Computed mean nearest-neighbour distance and density for a set of crystals that contain barium

Listed below are 14 crystals that contain barium with their mean nearest-neighbour distance and density, calculated in UPET 0.3.1 at the PET-OMat-S level. The calculations do not determine the mean atomic mass, which the formula gives.

```json
[
  {"crystal": "BaAu2Se2 (I4/mmm)", "mean nearest-neighbour distance (Å)": 2.9417, "density (g/cm³)": 9.1, "mean atomic mass (u)": 138},
  {"crystal": "Ba2Ni5Ge4 (C2/m)", "mean nearest-neighbour distance (Å)": 2.5223, "density (g/cm³)": 6.7, "mean atomic mass (u)": 78},
  {"crystal": "Ba2In2O5 (Ima2)", "mean nearest-neighbour distance (Å)": 2.2423, "density (g/cm³)": 6.1, "mean atomic mass (u)": 65},
  {"crystal": "Ba2WPbO6 (I4/m)", "mean nearest-neighbour distance (Å)": 2.1777, "density (g/cm³)": 7.5, "mean atomic mass (u)": 76},
  {"crystal": "BaZrHfPbO6 (Pmmm)", "mean nearest-neighbour distance (Å)": 2.2655, "density (g/cm³)": 8.0, "mean atomic mass (u)": 71},
  {"crystal": "BaLi2SnSe4 (P-42c)", "mean nearest-neighbour distance (Å)": 2.6483, "density (g/cm³)": 4.2, "mean atomic mass (u)": 73},
  {"crystal": "Ba3Cd2Sb4 (C2/m)", "mean nearest-neighbour distance (Å)": 3.1402, "density (g/cm³)": 5.7, "mean atomic mass (u)": 125},
  {"crystal": "BaFe2S3 (Cmcm)", "mean nearest-neighbour distance (Å)": 2.3829, "density (g/cm³)": 4.5, "mean atomic mass (u)": 58},
  {"crystal": "Ba2ZrTiO6 (P4/mmm)", "mean nearest-neighbour distance (Å)": 2.2064, "density (g/cm³)": 6.0, "mean atomic mass (u)": 51},
  {"crystal": "Ba2WO5 (Pnma)", "mean nearest-neighbour distance (Å)": 2.1291, "density (g/cm³)": 6.9, "mean atomic mass (u)": 67},
  {"crystal": "BaCoF6 (R-3m)", "mean nearest-neighbour distance (Å)": 1.9375, "density (g/cm³)": 4.5, "mean atomic mass (u)": 39},
  {"crystal": "BaPb2 (Pnma)", "mean nearest-neighbour distance (Å)": 3.3041, "density (g/cm³)": 7.7, "mean atomic mass (u)": 184},
  {"crystal": "Ba2TiPbO6 (P4/mmm)", "mean nearest-neighbour distance (Å)": 2.2052, "density (g/cm³)": 7.0, "mean atomic mass (u)": 63},
  {"crystal": "Ba2HfTiO6 (P4mm)", "mean nearest-neighbour distance (Å)": 2.1601, "density (g/cm³)": 7.0, "mean atomic mass (u)": 60}
]
```

Across the table, the mean atomic mass mostly increases with the mean nearest-neighbour distance. BaFe2S3 and Ba2WPbO6 depart from this tendency. The mean nearest-neighbour distance of BaFe2S3 is larger (2.3829 Å against 2.1777 Å), but its mean atomic mass is lower (58 u against 76 u). Ba2ZrTiO6 and Ba2WO5 form another exception. Of the two, Ba2ZrTiO6 has the larger mean nearest-neighbour distance, 2.2064 Å against 2.1291 Å, but its mean atomic mass of 51 u is lower than the 67 u of Ba2WO5. The mean nearest-neighbour distance is largest for BaPb2, at 3.3041 Å, and smallest for BaCoF6, at 1.9375 Å.

The calculations say nothing about whether every crystal here can be made. Some have so far existed only on paper.